Calculated mean nearest-neighbour distance and degree of spin polarisation near the Fermi level of crystals of space group Fm-3m

Listed below are the mean nearest-neighbour distance and degree of spin polarisation near the Fermi level of 11 crystals of space group Fm-3m, as calculated with r2SCAN in the unnamed plane-wave code. The mean atomic mass is not a result of the calculations but follows directly from the chemical formula.

| crystal | mean nearest-neighbour distance (Å) | degree of spin polarisation (%) | mean atomic mass (u) |
|---|---|---|---|
| Tl2OsBr6 | 2.741 | 100 | 119.82 |
| Ba2ZrRuO6 | 2.192 | 100 | 56.29 |
| ZrCoF6 | 2.012 | 100 | 33.02 |
| TiCoF6 | 1.889 | 100 | 27.60 |
| K2OsBr6 | 2.750 | 100 | 83.09 |
| KBaTi2O6 | 2.146 | 93 | 36.82 |
| KCa2OsO6 | 2.130 | 91 | 40.55 |
| Fe7Ni | 2.563 | 73 | 56.20 |
| Ba2FePbO6 | 2.151 | 68 | 63.37 |
| TiCu7 | 2.585 | 57 | 61.59 |
| AlFe6SnC2 | 2.080 | 45 | 50.48 |

A mean degree of spin polarisation near the Fermi level of 62 % is obtained for the 3 crystals that contain iron, and one of 93 % for the rest. A clear correlation between degree of spin polarisation near the Fermi level and mean atomic mass is not found in the present data.

Calculations of this kind do not show whether all of these crystals can be made, and some of them exist only on paper.